Films that contain nitrogen: surface energy and band gap

The table below lists the surface energy and band gap of 15 films that contain nitrogen, and every value in it was calculated with PBEsol in ABINIT.

| crystal | crystal structure | film | surface energy (J/m²) | band gap (eV) |
|---|---|---|---|---|
| YSc2In2N5(010) | Immm | 9.3 Å | 1.01 | 1.38 |
| TiSiN2O(010) | Cc | 5.8 Å | 1.61 | 1.97 |
| InAlN2(11-20) | P3m1 | 8.3 Å | 1.48 | 0.86 |
| AlN(001) | rock salt | 10.1 Å | 1.58 | 3.42 |
| ScInN2(001) | I4_1/amd | 9.1 Å | 1.09 | 0.26 |
| NbN(11-20) | WC type | 7.3 Å | 3.22 | 0.00 |
| GaAlN2(11-20) | P3m1 | 7.9 Å | 2.15 | 2.17 |
| ScN(001) | rock salt | 11.2 Å | 1.35 | 0.00 |
| Ge2SiN4(010) | P2_1/m | 4.6 Å | 2.48 | 0.53 |
| AlBN2(010) | Cm | 8.2 Å | 1.54 | 2.04 |
| GaAl3N4(010) | Cm | 7.8 Å | 2.31 | 2.46 |
| Sc4InN5(001) | I4/m | 6.8 Å | 1.24 | 1.15 |
| Li3N(10-10) | P6/mmm | 15.6 Å | 0.57 | 0.92 |
| Si3N4(0001) | P6_3/m | 5.8 Å | 2.79 | 2.32 |
| LiSi2N3(110) | Cmc2_1 | 4.6 Å | 1.80 | 3.28 |

It can also help to split the table into groups. The 4 crystals that contain scandium have a mean band gap of 0.70 eV, while the rest have a mean of 1.82 eV. The band gap and the surface energy do not seem to follow each other in any clear way for the crystals listed.